A table of elastic constant C13 and elastic constant C33 for crystals that contain mercury

This table gathers elastic constant C13 and elastic constant C33 for 11 crystals that contain mercury. All of them came from r2SCAN+D3(BJ) calculations run in GPAW 26.7.0.

```
crystal            C13 (GPa)  C33 (GPa)
ZnHgS2 (P6_3mc)           51        130
Zn3HgSe2S2 (P3m1)         45        129
HgI (I4/mmm)              13        108
ZnHgSe2 (P6_3mc)          42        108
HgBr (I4/mmm)             17         94
ZnHg2Te2S (P3m1)          36         91
Mg3HgSe2S2 (P3m1)         39         86
HgCl (I4/mmm)             21         84
HgCdTe2 (P3m1)            28         73
NaHgP (P6_3mc)             7         39
HgI2 (P4_2/nmc)           10         15
```

No crystal in the table exceeded the elastic constant C33 of ZnHgS2, which came to 130 GPa, and none fell below the 15 GPa of HgI2. Crystals with a higher elastic constant C13 mostly had a higher elastic constant C33 as well. The tendency did not hold for Mg3HgSe2S2 and HgI. Although Mg3HgSe2S2 had the higher elastic constant C13, 39 GPa against 13 GPa, its elastic constant C33 was lower (86 GPa against 108 GPa). The series HgCl 84 GPa, HgBr 94 GPa, HgI 108 GPa replaced one element by the next one down its group, and the elastic constant C33 rose with each step. Among the 4 crystals that contain zinc, the elastic constant C33 averaged 114 GPa, against 71 GPa among the rest.